Results for crystals that contain germanium: density of states near the Fermi level and mean nearest-neighbour distance

For 13 crystals that contain germanium, the density of states near the Fermi level and mean nearest-neighbour distance were computed at the PBE level in CP2K and are listed here. Unlike the other columns, the mean atomic mass followed directly from the formula.

| crystal | structure | DOS within 0.2 eV of the Fermi level (states/eV per atom) | mean nearest-neighbour distance (Å) | mean atomic mass (u) |
|---|---|---|---|---|
| GePb | wurtzite | 0.15 | 2.787 | 139.91 |
| GePb2C | P6_3mc | 0.34 | 2.486 | 124.76 |
| GeSnTe4 | Cmmm | 0.93 | 2.879 | 116.96 |
| NiIr3Si2Ge2 | Pm | 0.30 | 2.409 | 104.60 |
| TiTaGe2 | Pmm2 | 0.47 | 2.744 | 93.52 |
| Ge7Sn | R3 | 0.26 | 2.531 | 78.39 |
| Ti3CoPd2Ge3 | Amm2 | 0.77 | 2.501 | 70.36 |
| Si3Ge2PbC2 | Cmm2 | 0.30 | 2.122 | 57.59 |
| TiNbSi2Ge2 | C2 | 0.30 | 2.606 | 57.03 |
| V2SiGe | Pmmm | 0.74 | 2.516 | 50.65 |
| TiVSi2Ge2 | F222 | 0.36 | 2.561 | 50.04 |
| Ti2MoSi5Ge | Cm | 0.44 | 2.640 | 44.97 |
| NaAlGe | P4/nmm | 0.15 | 2.816 | 40.87 |

The mean nearest-neighbour distance was largest for GeSnTe4 (2.879 Å) and smallest for Si3Ge2PbC2 (2.122 Å). In this table, the mean nearest-neighbour distance and the mean atomic mass showed no clear relation to each other. The calculations did not establish that every crystal here can be made. Several are so far only on paper.